## Calculated density of states near the Fermi level and minimum optical phonon frequency for crystals that contain barium

Values of density of states near the Fermi level and minimum optical phonon frequency for 15 crystals that contain barium. They were calculated in GPAW 26.7.0 with PBE. Mean atomic mass does not depend on the calculations. The formula fixes it.

```
crystal,structure,DOS within 0.2 eV of the Fermi level (states/eV per atom),min. optical phonon at Γ (cm⁻¹),mean atomic mass (u)
BaCaSi4,P-3m1,0.25,92.6,48
Ba2ZrNbO6,Fm-3m,0.22,105.6,55
BaSrSi4,P-3m1,0.26,80.5,56
BaSnN3,cubic perovskite,1.21,118.1,60
BaSi2,CdI2 type,0.33,134.4,64
BaTaO3,cubic perovskite,0.24,116.0,73
BaMgGa4,Pmmm,0.45,35.2,73
BaAlGa,P-6m2,0.67,81.5,78
BaAlGe,P-6m2,0.54,46.1,79
BaSrGa4,Pmmm,0.49,65.1,84
Ba2AlAs,Amm2,0.55,65.2,94
BaHfZn2,P4/mmm,0.66,63.0,112
Ba2SbI,P4/mmm,0.16,34.9,131
BaRu2Bi2,I4/mmm,0.41,59.2,151
Ba3SrBi2,Immm,0.48,36.6,153
```

A higher minimum optical phonon frequency mostly goes with a lower mean atomic mass in this table. Ba2AlAs goes against this: its minimum optical phonon frequency is higher than that of BaMgGa4 (65.2 cm⁻¹ against 35.2 cm⁻¹), yet its mean atomic mass is higher (94 u against 73 u). Crystals that contain silicon number 3. On average their minimum optical phonon frequency is 102.5 cm⁻¹. For the remaining crystals it is 68.9 cm⁻¹.